Calculations with PBEsol in the unnamed code give the basal-plane phonon-limited resistivity at 300 K, Drude plasma energy, product of resistivity and mean free path and elastic constant C33 of 15 crystals that contain zirconium. The table collects the results.

| crystal | basal-plane phonon-limited resistivity at 300 K (μΩ cm) | Drude plasma energy (eV) | resistivity × mean free path (×10⁻¹⁶ Ω m²) | C33 (GPa) |
|---|---|---|---|---|
| ZrHfSiGe (P4/mmm) | 35 | 2.6 | 36.2 | 296.15 |
| ZrTiC2 (P4/mmm) | 21 | 3.4 | 26.0 | 519.89 |
| ZrTiVC2 (R3m) | 22 | 3.6 | 12.7 | 302.65 |
| Zr2PC (P-3m1) | 84 | 3.7 | 13.4 | 277.14 |
| Zr2GaSb3 (P-4m2) | 20 | 3.8 | 21.8 | 197.92 |
| ZrVWC2 (R3m) | 21 | 4.2 | 15.0 | 455.75 |
| ZrCo2Si2 (I4/mmm) | 17 | 4.4 | 12.3 | 349.94 |
| ZrHfN2 (P-6m2) | 28 | 5.0 | 13.2 | 557.29 |
| Zr3C2N (I4/mmm) | 15 | 5.3 | 13.8 | 530.73 |
| ZrHf2C2N (P-3m1) | 9 | 5.3 | 15.7 | 488.40 |
| ZrHfSiB (P4/mmm) | 12 | 5.4 | 11.6 | 350.26 |
| Zr2NbCN2 (P3m1) | 27 | 6.5 | 9.4 | 465.37 |
| Zr3CN2 (I4/mmm) | 12 | 6.5 | 10.2 | 539.02 |
| ZrTiN2 (P4/mmm) | 21 | 7.8 | 6.3 | 601.10 |
| ZrHfN2 (P4/mmm) | 11 | 9.1 | 6.5 | 613.16 |

At the top of the range lies ZrHfN2 (P4/mmm), with an elastic constant C33 of 613.16 GPa. At the bottom lies Zr2GaSb3, with 197.92 GPa. A trend is visible. Crystals with a higher Drude plasma energy mostly show a higher elastic constant C33.

Compare ZrCo2Si2 and ZrTiC2. The Drude plasma energy of ZrCo2Si2 is higher, at 4.4 eV against 3.4 eV. Yet its elastic constant C33 is lower: 349.94 GPa against 519.89 GPa. Zr2NbCN2 is a further exception. Its Drude plasma energy is higher than that of ZrHfN2 (P-6m2), 6.5 eV against 5.0 eV. Yet its elastic constant C33 is lower, 465.37 GPa against 557.29 GPa. Consider the 7 crystals that contain nitrogen. Their mean elastic constant C33 is 542.15 GPa. The remaining crystals average 343.71 GPa. Whether all of these crystals can be made is not shown by such calculations. Some of them are purely theoretical.